This entry recorded the formation energy and mean nearest-neighbour distance of 10 crystals that contain zirconium. All values were calculated at the PBE+D3(BJ) level with GPAW.

```
crystal      structure  formation energy (eV/atom)  mean nearest-neighbour distance (Å)
ZrV2H2O6         P-3m1                      -1.954                               1.7053
Zr2HfTiTe8        P2/m                      -0.820                               2.8294
Zr2TiSe3S3          R3                      -1.426                               2.5070
Zr4Se5S3          P3m1                      -1.313                               2.6443
ZrSn3Se5S3          Pm                      -0.671                               2.6214
ZrTaS4            P2/m                      -1.408                               2.4833
ZrF4              Ccce                      -3.664                               2.1156
ZrW3Se4S4         P3m1                      -0.843                               2.4968
Zr2Hf2SnS10      P-3m1                      -1.468                               2.5536
ZrSn3S8          P-3m1                      -0.783                               2.5750
```

A larger mean nearest-neighbour distance mostly went together with a higher formation energy. An exception was Zr2HfTiTe8: its mean nearest-neighbour distance of 2.8294 Å was larger than the 2.6214 Å of ZrSn3Se5S3, yet its formation energy, -0.820 eV/atom, was lower than that of ZrSn3Se5S3, -0.671 eV/atom. No crystal in the table exceeded ZrSn3Se5S3 in formation energy, which came to -0.671 eV/atom, and none fell below ZrF4, at -3.664 eV/atom. Some of these crystals exist only on paper, and calculations of this kind did not show whether all of them can be made.